Band gap, static permittivity, electronic permittivity and mean nearest-neighbour distance of crystals that contain silver

For 6 crystals that contain silver, we worked out the band gap, static permittivity, electronic permittivity and mean nearest-neighbour distance. The method was PBE+D3(BJ), and the program was VASP. The table shows the values.

```
crystal,structure,band gap (eV),static relative permittivity,electronic relative permittivity,mean nearest-neighbour distance (Å)
AgI,rock salt,0.553,16.33,7.76,3.0146
AgI,zinc blende,1.342,6.94,5.27,2.8131
AgCl,rock salt,0.905,11.81,5.12,2.7529
ScAgBr4,P2/m,1.345,9.37,4.57,2.6808
ScAgCl4,P2/m,1.750,8.57,3.76,2.5235
InAgCl4,C2/m,1.796,7.20,3.61,2.5627
```

In the table, the electronic permittivity ranges from 3.61 for InAgCl4 to 7.76 for AgI (rock salt). So AgI (rock salt) has the highest electronic permittivity and InAgCl4 the lowest electronic permittivity. In most cases, a larger band gap goes with a lower electronic permittivity. There may be exceptions. AgI (zinc blende) and AgCl go against this trend. The band gap of AgI (zinc blende) is larger (1.342 eV against 0.905 eV). But its electronic permittivity is higher (5.27 against 5.12).

Measured band gaps are usually larger than those calculated with PBE+D3(BJ).